Using VASP with TPSS, I calculated the net spin moment per atom, degree of spin polarisation near the Fermi level and density of states near the Fermi level of 6 crystals of space group Fm-3m, and these are the values. I used structures that had been relaxed beforehand with PBE. I list the mean atomic mass for reference. It comes from the formula, not from the calculations.

```
crystal    net moment per atom (μB)  mean atomic mass (u)  degree of spin polarisation (%)  DOS within 0.2 eV of the Fermi level (states/eV per atom)
Mn3Al                         0.994                 47.95                            51.36                                                      0.834
La2AlFeO6                     0.334                 45.66                            24.78                                                      0.717
AlFeBi2O6                     0.359                 59.68                            17.85                                                      0.683
Ba2CaOsO6                     0.200                 60.10                            90.76                                                      0.460
Y2AlFeO6                      0.100                 35.66                           100.00                                                      0.392
Sc2AlFeO6                     0.100                 26.87                            98.59                                                      0.343
```

The density of states near the Fermi level and the net spin moment per atom tend to go together: a higher density of states near the Fermi level mostly comes with a larger net spin moment per atom. La2AlFeO6 and AlFeBi2O6 go against this. La2AlFeO6 has the higher density of states near the Fermi level of the two (0.717 states/eV per atom against 0.683 states/eV per atom), but its net spin moment per atom of 0.334 μB is smaller than the 0.359 μB of AlFeBi2O6.